This page gives calculated elastic constant C33, minimum optical phonon frequency, Young's modulus and maximum zone-centre phonon frequency without LO shift for 14 crystals that contain samarium. The calculations were done in MACE 0.3.16 at the MACE-MPA-0 level.

```
crystal    structure  C33 (GPa)  min. optical phonon at Γ (cm⁻¹)  Young's modulus (GPa)  max. phonon at Γ, no LO shift (cm⁻¹)
SmFeNiSn2      I-4m2      105.8                            33.29                   35.6                                 197.5
SmYAu2Bi4       P4mm       92.8                            16.15                   47.3                                 114.7
LaSm            R-3m       66.2                            45.43                   47.5                                  68.4
SmGd       NiAs type       79.1                            41.86                   59.8                                  76.0
SmY        NiAs type       81.2                            48.62                   62.8                                 111.7
SmGa2FeNi      I-4m2       94.5                            60.01                   64.3                                 219.7
SmNiPtSi2       I4mm      151.5                            96.97                   96.5                                 321.0
SmHfSi        I4/mmm      132.7                            66.24                  101.0                                 253.7
SmAuSi        P4/nmm      148.1                            60.35                  106.9                                 243.8
SmZnSi        P4/nmm      139.7                            86.84                  112.8                                 274.3
SmCuBiO4        I4mm       89.0                            80.43                  123.0                                 460.0
SmTiSO2       P4/mmm      199.8                          -192.92                  138.9                                 419.3
LaSmCuO4        I4mm      190.8                           112.42                  147.1                                 482.4
SmYCuO4         I4mm      236.7                           105.77                  150.0                                 520.7
```

On the whole, the maximum zone-centre phonon frequency without LO shift and the elastic constant C33 go up together: a higher maximum zone-centre phonon frequency without LO shift tends to come with a higher elastic constant C33. SmCuBiO4 and SmAuSi go the other way. Although the maximum zone-centre phonon frequency without LO shift of SmCuBiO4 (460.0 cm⁻¹) is higher than that of SmAuSi (243.8 cm⁻¹), the elastic constant C33 of SmCuBiO4 (89.0 GPa) is lower than that of SmAuSi (148.1 GPa). If we split the table, the 4 crystals that contain oxygen average 179.1 GPa in elastic constant C33, and the remaining ones 109.2 GPa.

The table lists imaginary phonon frequencies as negative values. Any of those means this form of the structure is not stable.